**Films with (100) faces: surface energy, electron affinity and mean nearest-neighbour distance**

Below are PBEsol results for 20 films with (100) faces. The calculations were run in the unnamed code and give the surface energy, electron affinity and mean nearest-neighbour distance of each crystal.

| crystal | crystal structure | film | surface energy (J/m²) | electron affinity (eV) | mean nearest-neighbour distance (Å) |
|---|---|---|---|---|---|
| Ag2S3(100) | Fdd2 | 6.0 Å | 0.41 | 4.74 | 2.22 |
| YSc2InN4(100) | I-4m2 | 9.3 Å | 1.04 | 2.77 | 2.21 |
| TiO2(100) | P2_1/c | 9.4 Å | 1.21 | 5.26 | 1.87 |
| Sr2MgSb2(100) | Cmc2_1 | 7.1 Å | 0.83 | 3.50 | 2.98 |
| Al3BiAs2(100) | I-4m2 | 8.3 Å | 0.61 | 4.22 | 2.49 |
| SiC(100) | C2/m | 19.9 Å | 1.49 | 3.78 | 1.73 |
| Mg4ZnO5(100) | C2/m | 8.6 Å | 3.09 | 4.22 | 1.96 |
| Rb2SiI5Br(100) | I4mm | 11.8 Å | 0.09 | 5.21 | 2.84 |
| Zn4BeTe2Se3(100) | Imm2 | 6.1 Å | 0.40 | 3.99 | 2.40 |
| AlIn2Sb2As(100) | Imm2 | 6.6 Å | 0.53 | 4.64 | 2.59 |
| SiGeN2O(100) | P2_1 | 9.6 Å | 1.74 | 3.90 | 1.68 |
| ZrO2(100) | P2_1/c | 15.2 Å | 1.60 | 3.86 | 2.05 |
| HfSiO4(100) | Pmn2_1 | 4.5 Å | 1.62 | 3.48 | 1.74 |
| Mg2SiSnN4(100) | I-4 | 9.4 Å | 2.89 | 5.07 | 1.86 |
| HfO2(100) | P2_1/c | 10.0 Å | 1.78 | 3.65 | 2.03 |
| RhP2(100) | P2_1/c | 15.8 Å | 1.28 | 5.16 | 2.23 |
| Ga2O3(100) | Pbcn | 7.4 Å | 1.20 | 4.13 | 1.89 |
| Li3PS4(100) | I-42m | 11.1 Å | 0.49 | 3.48 | 2.16 |
| Ba2SnPbO6(100) | I4/m | 11.8 Å | 0.97 | 5.68 | 2.17 |
| In3AsP2(100) | Imm2 | 6.3 Å | 0.68 | 4.63 | 2.55 |

The mean nearest-neighbour distance of Sr2MgSb2(100) is the largest in this set, at 2.98 Å. At the other end, SiGeN2O(100) has a mean nearest-neighbour distance of 1.68 Å. In this table, the mean nearest-neighbour distance mostly falls as the surface energy rises. A few crystals may depart from this. Sr2MgSb2(100) and Ag2S3(100) run against this trend. Sr2MgSb2(100) has the higher surface energy (0.83 J/m² against 0.41 J/m²). Yet its mean nearest-neighbour distance is larger, at 2.98 Å against 2.22 Å. Mg4ZnO5(100) and SiC(100) likewise depart from the tendency. Of the two, Mg4ZnO5(100) has the higher surface energy (3.09 J/m² against 1.49 J/m²). Its mean nearest-neighbour distance (1.96 Å) is still larger than that of SiC(100) (1.73 Å).